The effective electron mass, band gap and effective hole mass of crystals of three elements

This table collects calculated effective electron mass, band gap and effective hole mass for 19 crystals of three elements. The calculations were carried out in SIESTA with PBE. All structures had first been relaxed with PBEsol, and these relaxed structures were then used for the calculations. It should be said that the mean atomic mass is taken from the formula and is not an output of the calculations.

| crystal | electron mass (mₑ) | band gap (eV) | hole mass (mₑ) | mean atomic mass (u) |
|---|---|---|---|---|
| AlBO3 (R-3c) | 0.911 | 5.9 | 1.299 | 17.2 |
| ZnBe3O4 (Amm2) | 0.453 | 3.7 | 1.305 | 19.6 |
| Mg6ZnO7 (C2/m) | 0.331 | 3.8 | 1.348 | 23.1 |
| Si5GeC6 (Cm) | 0.300 | 1.4 | 0.478 | 23.8 |
| Si3SnO8 (C2/m) | 0.377 | 3.2 | 1.341 | 27.6 |
| HfSi5N8 (Pm) | 0.940 | 2.9 | 1.157 | 30.8 |
| Y2Al3N5 (R-3m) | 0.345 | 0.5 | 0.426 | 32.9 |
| Si5PbC6 (Cm) | 0.318 | 0.6 | 0.519 | 35.0 |
| Sc4InN5 (R-3m) | 0.371 | 0.5 | 0.398 | 36.5 |
| HfSiO4 (P2_1) | 1.185 | 2.8 | 1.740 | 45.1 |
| FeSbO3 (R3c) | 5.385 | 1.0 | 4.808 | 45.1 |
| Zn3CdO4 (Cm) | 0.106 | 0.5 | 0.319 | 46.6 |
| ZnPdP4 (Pc) | 0.293 | 0.5 | 0.726 | 49.3 |
| Y4InN5 (R-3m) | 0.311 | 0.7 | 0.457 | 54.0 |
| Hf2SnO6 (P-3m1) | 0.600 | 2.6 | 0.977 | 63.5 |
| Zn3PbS4 (R3m) | 0.657 | 0.7 | 0.616 | 66.4 |
| MgCd4Te5 (I-4m2) | 0.092 | 1.2 | 0.222 | 111.2 |
| Pb6SeS5 (P-6m2) | 0.264 | 1.3 | 0.260 | 123.5 |
| Cd4HgTe5 (P3m1) | 0.047 | 0.4 | 0.160 | 128.8 |

The effective hole mass ranges from 0.160 mₑ for Cd4HgTe5 up to 4.808 mₑ for FeSbO3. Broadly speaking, the effective hole mass and the effective electron mass rise together, though there are some exceptions. One exception concerns Mg6ZnO7 and Zn3PbS4. The effective hole mass is larger for Mg6ZnO7 (1.348 mₑ) than for Zn3PbS4 (0.616 mₑ), while the effective electron mass of Mg6ZnO7, at 0.331 mₑ, is smaller than that of Zn3PbS4, at 0.657 mₑ. If the table is split into the 8 crystals that contain oxygen and the remainder, the mean effective hole mass is 1.642 mₑ for the first group and 0.493 mₑ for the second. With PBE, calculated band gaps tend to be smaller than the measured values.